We calculated the density and minimum optical phonon frequency of 12 crystals of two elements with Tersoff as implemented in LAMMPS, and the table that follows reports the values obtained.

| crystal | density (g/cm³) | min. optical phonon at Γ (cm⁻¹) |
|---|---|---|
| Si5Ge3 (P-43m) | 3.55 | 178.4 |
| Si5Ge3 (Cmm2) | 3.55 | 172.3 |
| Si2Ge (Imma) | 3.42 | 159.7 |
| SiGe7 (P-43m) | 5.00 | 156.7 |
| GaN (wurtzite) | 6.11 | 153.7 |
| Si7Ge (Amm2) | 2.75 | 136.8 |
| Si7Ge (P-4m2) | 2.75 | 135.0 |
| Si11Ge (Cm) | 2.61 | 132.8 |
| SiGe (wurtzite) | 3.93 | 126.1 |
| Si13Ge (Cm) | 2.57 | 122.5 |
| SiGe7 (P-4m2) | 5.00 | 100.3 |
| SiGe (P1) | 4.29 | 86.6 |

The density of GaN, 6.11 g/cm³, is the highest in the set, whereas that of Si13Ge, 2.57 g/cm³, is the lowest. Sorting the crystals by minimum optical phonon frequency does not bring their density into any recognizable order. The comparison of Si2Ge with SiGe7 (P-43m) shows that a similar minimum optical phonon frequency (159.7 cm⁻¹ and 156.7 cm⁻¹) can go along with a distinctly different density (3.42 g/cm³ and 5.00 g/cm³).